For 9 crystals that contain selenium, we calculated the band gaps with rSCAN, using VASP, and the results are collected in the table below. Before these calculations, the structures had been relaxed with PBE. The mean atomic mass listed here is fixed by the formula and is therefore not an outcome of the calculations.

| crystal | structure | mean atomic mass (u) | band gap (eV) |
|---|---|---|---|
| Pb5Te4Se | C2/m | 163 | 1.00 |
| PbSe | rock salt | 143 | 0.70 |
| Pb6Te2SeS3 | P2/m | 139 | 0.48 |
| Ta2Se5 | Cmmm | 108 | 0.00 |
| BaAg2Se2 | P-3m1 | 102 | 0.96 |
| NbMoTe2Se2 | P2/m | 100 | 0.00 |
| ZnPbSeS | Pmm2 | 96 | 0.29 |
| PdSe | P4_2/m | 93 | 0.00 |
| ScAgSe2 | P4/mmm | 78 | 0.00 |

There is a broad tendency for the band gap to be larger in crystals whose mean atomic mass is higher. The trend does not hold for Ta2Se5 and ZnPbSeS. Although the mean atomic mass of Ta2Se5, 108 u, is higher than that of ZnPbSeS, 96 u, its band gap is smaller, at 0.00 eV against 0.29 eV. Another case that runs against the trend involves Pb6Te2SeS3 and BaAg2Se2. Although the mean atomic mass of Pb6Te2SeS3 is higher (139 u versus 102 u), its band gap (0.48 eV) is smaller than that of BaAg2Se2 (0.96 eV). For the 4 crystals that contain lead, the mean band gap comes to 0.62 eV, against 0.19 eV for all others.